Crystals of space group R-3: calculated basal-plane thermal expansion coefficient at 300 K and Debye temperature

The table gives the basal-plane thermal expansion coefficient at 300 K and Debye temperature of 7 crystals of space group R-3, all of which I computed at the PBEsol level using VASP.

```
crystal    basal-plane thermal expansion coefficient at 300 K (×10⁻⁶/K)  elastic Debye temperature (K)
LiNbO3                                                             13.6                            448
GaInF6                                                             34.1                            350
CaMgSi2O6                                                           6.1                            727
MgSiO3                                                              5.6                            922
AlGaF6                                                             29.6                            534
AlInF6                                                             35.1                            402
MgGeO3                                                              6.7                            697
```

In terms of Debye temperature, MgSiO3 (922 K) and GaInF6 (350 K) mark the two ends of the set. A higher Debye temperature mostly goes along with a smaller basal-plane thermal expansion coefficient at 300 K in this set. Compare AlGaF6 and LiNbO3. The Debye temperature of AlGaF6 is higher (534 K against 448 K), but its basal-plane thermal expansion coefficient at 300 K is larger (29.6 ×10⁻⁶/K against 13.6 ×10⁻⁶/K), contrary to the tendency. I find a mean Debye temperature of 782 K for the 3 crystals that contain magnesium, and of 434 K for all others.